## Maximum zone-centre phonon frequency without LO shift, refractive index and volume per atom of crystals of space group Pm

r2SCAN calculations with the unnamed code were performed for 9 crystals of space group Pm, and the resulting maximum zone-centre phonon frequency without LO shift, refractive index and volume per atom are given in the table.

```
crystal     max. phonon at Γ, no LO shift (cm⁻¹)  long-wavelength refractive index  volume per atom (Å³)
Ca4ClF7                                      423                              1.51                 15.30
Ba4ClF7                                      339                              1.56                 20.60
Al5B3N8                                     1009                              2.12                  8.68
YAl2GaN4                                     754                              2.30                 12.42
Ba2SrTi3O9                                   789                              2.32                 12.65
Zn4SeS3                                      334                              2.37                 20.34
Cd4SeS3                                      291                              2.38                 26.22
Si7GeC8                                      915                              2.60                 10.52
HfSi7C8                                      901                              2.78                 11.00
```

The refractive indices range from 1.51 for Ca4ClF7 to 2.78 for HfSi7C8. Within this table, the refractive index shows no systematic dependence on the volume per atom.